# Films with (101) faces: surface energy and mean nearest-neighbour distance

The values below are calculated with MACE-MPA-0 in MACE and cover the surface energy and mean nearest-neighbour distance of 10 films with (101) faces.

```
crystal       crystal structure    film  surface energy (J/m²)  mean nearest-neighbour distance (Å)
BeO(101)               P4_2/mnm   7.0 Å                  1.795                               1.5552
GeO2(101)                rutile   7.3 Å                  1.429                               1.8083
CoNiSi4(101)             P4/mmm   6.2 Å                  1.302                               2.2948
FeNi(101)                P4/mmm   4.1 Å                  1.872                               2.4339
Zr2Ni(101)               I4/mcm   6.1 Å                  1.707                               2.6354
FePt(101)                P4/mmm  10.9 Å                  1.723                               2.6505
Zr2Si(101)               I4/mcm   4.1 Å                  1.887                               2.7200
PtRh(101)                P4/mmm  20.3 Å                  1.789                               2.7495
Zr2Au(101)               I4/mmm   6.3 Å                  1.717                               3.0108
Th2Al(101)               I4/mcm   9.0 Å                  1.113                               3.0516
```

No consistent trend links the surface energy to the mean nearest-neighbour distance among the crystals listed. With 1.887 J/m², Zr2Si(101) tops the table in surface energy, and Th2Al(101) comes last with 1.113 J/m². Although the surface energy of BeO(101) (1.795 J/m²) is close to that of PtRh(101) (1.789 J/m²), the two differ clearly in mean nearest-neighbour distance, with 1.5552 Å and 2.7495 Å.